The gap between filled and empty levels and defect formation energy of point defects in crystals that contain chlorine, as calculated

Listed below are 8 point defects in crystals that contain chlorine with their gap between filled and empty levels and defect formation energy. All values were calculated with LDA in GPAW.

\begin{tabular}{lrrrr}
\hline
crystal & crystal structure & defect & gap between filled and empty levels (eV) & defect formation energy (eV) \\
\hline
Na2BrCl & R-3m & Cl-on-Br antisite, cell of 28 atoms & 4.24 & -0.3 \\
Cs2ICl & R-3m & I-on-Cl antisite, cell of 28 atoms & 3.87 & 0.7 \\
Cs2SnCl6 & Fm-3m & Sn vacancy, cell of 35 atoms & 0.56 & 8.8 \\
CsICl2 & R-3m & Cl vacancy, cell of 31 atoms & 0.52 & 2.0 \\
CrClO & – & O vacancy, sheet, cell of 23 atoms & 0.44 & 5.2 \\
CsCl & Cmmm & Cl vacancy, −3\% biaxial strain in the (110) plane, cell of 31 atoms & 0.28 & 4.8 \\
Cu2BrCl & P2\_13 & Cu vacancy (next to 1 Br, 3 Cl and 1 Cu), cell of 31 atoms & 0.00 & -0.5 \\
Ba2PCl & R-3m & P-on-Cl antisite, cell of 28 atoms & 0.00 & 4.5 \\
\hline
\end{tabular}

Of all crystals listed, the Sn vacancy in Cs2SnCl6 has the highest defect formation energy, at 8.8 eV, and the Cu vacancy in Cu2BrCl the lowest, at -0.5 eV. Within this table, the defect formation energy gives no clear indication of the gap between filled and empty levels.